# Maximum shift of a host atom and defect formation energy across sulfur interstitials

Using VASP with r2SCAN, we computed the maximum shift of a host atom and defect formation energy of 13 sulfur interstitials. The table summarizes the results.

```
crystal     crystal structure                            defect  max. shift of a host atom (Å)  defect formation energy (eV)
Zr2CS                P6_3/mmc  S interstitial, cell of 33 atoms                            1.4                          4.99
ZrSiS                  P4/nmm  S interstitial, cell of 25 atoms                            1.5                          4.93
InGaZnO4                  R3m  S interstitial, cell of 29 atoms                            1.3                          4.26
RuGeS                  Pmn2_1  S interstitial, cell of 25 atoms                            1.2                          3.99
NaLi3S2                 Fd-3m  S interstitial, cell of 25 atoms                            0.3                          2.80
Hg2TeS                 P6_3mc  S interstitial, cell of 33 atoms                            0.5                          2.06
MgIn2S4                spinel  S interstitial, cell of 29 atoms                            0.9                          1.67
Pb5Se2S3                 R-3m  S interstitial, cell of 31 atoms                            1.0                          1.28
Cd4Se3S                  P3m1  S interstitial, cell of 33 atoms                            1.2                          1.27
MgSnS2                   Pmmm  S interstitial, cell of 25 atoms                            0.6                          1.24
Mg8TeSe3S4               P3m1  S interstitial, cell of 49 atoms                            1.2                          0.94
TiSn3SeS7                  Cm  S interstitial, cell of 25 atoms                            1.1                          0.77
ZrSnSe2S2                  Cm  S interstitial, cell of 25 atoms                            1.7                          0.44
```

Of all entries, the S interstitial in ZrSnSe2S2 has the largest maximum shift of a host atom, at 1.7 Å, and the S interstitial in NaLi3S2 the smallest, at 0.3 Å. In this table, defect formation energy and maximum shift of a host atom show no clear relation. Averaged over the 3 entries that contain zirconium, the maximum shift of a host atom is 1.5 Å. For the rest it is 0.9 Å. Each defect is neutral, with its energy given for atoms exchanged with the pure elements.